This table lists the surface energy and mean nearest-neighbour distance of 12 films that contain tantalum, calculated with PET-MAD-S 1.6 in UPET 0.3.1.

\begin{tabular}{lrrrr}
\hline
crystal & crystal structure & film & surface energy (J/m²) & mean nearest-neighbour distance (Å) \\
\hline
TaWO4(100) & Cmmm & 10.5 Å & 1.703 & 1.96 \\
TaVN2(11-20) & P-6m2 & 8.6 Å & 3.336 & 2.04 \\
Ta2N(10-11) & P-31m & 6.7 Å & 3.152 & 2.08 \\
TiTaNbC3(11-20) & P3m1 & 4.6 Å & 3.881 & 2.15 \\
HfTaNbC3(100) & Imm2 & 9.5 Å & 3.653 & 2.15 \\
TaNbC2(11-20) & R-3m & 4.7 Å & 3.693 & 2.18 \\
TaNb3S8(100) & Cmmm & 12.7 Å & 0.372 & 2.38 \\
TiTaSiGe(100) & Pmn2\_1 & 7.0 Å & 1.802 & 2.50 \\
Ta2V3Si(10-10) & P6\_3/mmc & 8.6 Å & 2.962 & 2.51 \\
TaAl2Pt(010) & Pmc2\_1 & 11.3 Å & 2.403 & 2.63 \\
TaW2(10-10) & CdI2 type & 11.8 Å & 3.512 & 2.65 \\
TaAl3(100) & I4/mmm & 3.8 Å & 2.132 & 2.67 \\
\hline
\end{tabular}

Knowing the mean nearest-neighbour distance of a crystal here doesn't tell you much about its surface energy. The mean surface energy is 3.742 J/m² across the 3 crystals that contain carbon, compared with 2.375 J/m² across the others.